# Calculated lattice parameter c and density for crystals of space group P-3m1 that contain platinum

We take 9 crystals of space group P-3m1 that contain platinum and compare their lattice parameter c and density, calculated with AM05 using SIESTA 5.4.2.

```
crystal   c (Å)  density (g/cm³)
Al3Pt2    5.186            9.811
Sc3Au2Pt  5.766           10.924
Sc3AuPt2  5.722           11.208
Ga3Pt2    5.209           12.140
Cu3Pt2    5.026           13.113
Fe2Pt     6.377           13.139
Cu2Pt     6.255           14.004
Ni2Pt     6.150           14.188
Pd2Pt     6.720           15.566
```

Crystals with a larger lattice parameter c tend to have a higher density as well, though not in every case. The trend fails for Sc3Au2Pt and Cu3Pt2. Sc3Au2Pt leads in lattice parameter c, 5.766 Å to 5.026 Å, and yet its density of 10.924 g/cm³ is lower than the 13.113 g/cm³ of Cu3Pt2. Fe2Pt and Ni2Pt break the trend too: Fe2Pt has the larger lattice parameter c, 6.377 Å against 6.150 Å, yet its density is lower, 13.139 g/cm³ against 14.188 g/cm³. The lattice parameter c barely separates Al3Pt2 (5.186 Å) from Ga3Pt2 (5.209 Å). The density does: 9.811 g/cm³ against 12.140 g/cm³.